The table below lists the band gap and effective electron mass of 10 crystals of four elements, all calculated with AM05 in VASP. Before these calculations, PBE relaxes the crystal structures. As a rule, band gaps calculated with AM05 fall below measured band gaps.

| crystal | band gap (eV) | electron mass (mₑ) |
|---|---|---|
| K2ReI4Cl2 (I4/mmm) | 0.396 | 0.931 |
| GaAgSeS (C2) | 0.477 | 0.080 |
| BaSr2Sn3O9 (P-3m1) | 0.789 | 0.168 |
| Rb2CdSnI6 (P4/m) | 0.936 | 0.489 |
| ZrSi3Ge2N8 (C2/m) | 1.109 | 0.346 |
| BaZrAg2Te4 (Cmm2) | 1.301 | 0.513 |
| Na3SbSe2S2 (Fmm2) | 1.364 | 0.756 |
| SiGe2SnO8 (Immm) | 1.647 | 0.240 |
| LuYSc2O6 (P4/mmm) | 2.453 | 0.538 |
| LuYAl2O6 (P4/mmm) | 2.897 | 0.459 |

No crystal here has an effective electron mass above that of K2ReI4Cl2, 0.931 mₑ, and none falls below that of GaAgSeS, 0.080 mₑ. The effective electron mass and the band gap show no clear relation in this table.